The volume per atom, formation energy and density of crystals that contain niobium

Here we turn to 7 crystals that contain niobium. Their volume per atom, formation energy and density, as calculated with HSE06 in the unnamed plane-wave code, are listed in the table that follows.

```
crystal,structure,volume per atom (Å³),formation energy (eV/atom),density (g/cm³)
TaNbN2,Amm2,10.475,-1.2403,11.963
NbMoN2,P-31m,10.175,-0.7369,8.848
Ba2NbGaO6,P4/mmm,13.174,-2.7180,6.722
Li2TaNbO6,R3,10.511,-2.7295,6.062
TiNbAl12W2,Pmmm,15.193,-0.3295,5.685
NbMo2N3,P6_322,10.030,-0.6156,9.018
Nb5MoN6,P-31m,10.465,-0.9640,8.523
```

We can see a general tendency here: where the volume per atom is larger, the density is mostly lower. TaNbN2 is one case that doesn't fit. Its volume per atom of 10.475 Å³ is larger than the 10.175 Å³ of NbMoN2. Its density of 11.963 g/cm³ is higher than the 8.848 g/cm³ of NbMoN2. Density is the mean atomic mass over the volume per atom, so the larger volume per atom of TaNbN2 is outweighed by the mass of its atoms. They average 75.5 u, against 54.2 u for NbMoN2, and this is why TaNbN2 is the denser crystal.